**Crystals of space group Cmc2_1 and their calculated density, volume per atom and band gap**

Using VASP with PBEsol, we computed the density, volume per atom and band gap of 8 crystals of space group Cmc2_1, and the table reports the results.

| crystal | density (g/cm³) | volume per atom (Å³) | band gap (eV) |
|---|---|---|---|
| BaCuF4 | 5.46 | 14.0 | 0.000 |
| TaZn2N3 | 7.84 | 12.5 | 2.195 |
| NiS | 4.93 | 15.3 | 0.000 |
| Al2InAs3 | 4.45 | 24.5 | 1.133 |
| Y3GaO6 | 5.51 | 13.0 | 3.723 |
| Mg3Ge2O7 | 4.78 | 9.6 | 3.154 |
| AlIn2As3 | 5.08 | 26.2 | 0.384 |
| PdBi | 12.54 | 20.9 | 0.000 |

The volume per atom does not follow the density in any evident way here. The density is the mean atomic mass divided by the volume per atom. With the mass in u and the volume in Å³, multiplying this ratio by 1.6605 gives the density in g/cm³. Among these crystals, PdBi has the highest density, 12.54 g/cm³, and Al2InAs3 the lowest, 4.45 g/cm³.